Here are the formation energy and lattice parameter b of 14 crystals of space group P1 that contain oxygen, as obtained from PBE calculations with GPAW.

\begin{tabular}{lrr}
\hline
crystal & formation energy (eV/atom) & b (Å) \\
\hline
TaNbO5 & -2.75 & 6.785 \\
ZrTi2Si3O12 & -2.88 & 5.954 \\
ZrTiSi2O8 & -2.91 & 5.690 \\
Si3GeC2S2O2 & -0.63 & 5.684 \\
BiSbAsPO10 & -1.29 & 5.660 \\
HfSi2GeN4O2 & -1.32 & 5.549 \\
CdSiGeSnO7 & -1.81 & 5.543 \\
ScInSiGeO7 & -2.34 & 5.505 \\
TiSiSnO6 & -2.33 & 5.395 \\
SiGeSn2O8 & -1.70 & 5.314 \\
SiGeSnO6 & -1.86 & 5.274 \\
SiGe2SnO8 & -1.78 & 5.155 \\
Zr2HfTiO8 & -3.33 & 5.116 \\
Zr2HfGeO8 & -2.96 & 5.111 \\
\hline
\end{tabular}

In this table the formation energy and the lattice parameter b show no clear relation.